# Substitution energy and change in volume per atom of point defects in crystals that contain tellurium

Calculations with PET-MAD-S 1.6+D3(BJ), performed in UPET 0.3.1, provide the substitution energy and change in volume per atom of the 10 point defects in crystals that contain tellurium tabulated below.

| crystal | crystal structure | defect | substitution energy (eV) | change in volume (%) |
|---|---|---|---|---|
| ZnHg2Te3 | C2 | Al-doped, cell of 24 atoms | −0.1 | −1.79 |
| MgCd4Te2Se3 | Cm | Li-doped, cell of 30 atoms | −0.7 | −1.40 |
| W3MoTe8 | Pmm2 | Bi-doped, cell of 24 atoms | 0.9 | −0.46 |
| GaCuTe2 | I-42d | Zn-doped, cell of 32 atoms | −0.1 | −0.41 |
| As2Te3 | C2/m | Mg-doped, cell of 30 atoms | −1.9 | −0.15 |
| Mo2TeSe3 | P3m1 | As-doped, −3% biaxial strain in the (0001) plane, cell of 24 atoms | 0.9 | −0.11 |
| GaTlTeSe | R3m | Bi-doped, cell of 28 atoms | 0.9 | 0.21 |
| MoTeSe | P-6m2 | Bi-doped, cell of 24 atoms | 0.9 | 0.27 |
| W2TeS3 | P3m1 | As-doped, cell of 24 atoms | 1.6 | 0.36 |
| ZnTe | zinc blende | Au-doped, cell of 32 atoms | 1.6 | 0.42 |

As a rule, though not without exceptions, a higher substitution energy is accompanied by a larger change in volume per atom. Against this tendency, Al-doped ZnHg2Te3 has a higher substitution energy than Mg-doped As2Te3 (−0.1 eV and −1.9 eV) but a smaller change in volume per atom (−1.79 % and −0.15 %). The crystals Au-doped ZnTe and Al-doped ZnHg2Te3 mark the two ends of the range in change in volume per atom, with 0.42 % and −1.79 %, respectively. Each defect is taken as neutral. The energies assume that atoms are exchanged with the pure elements.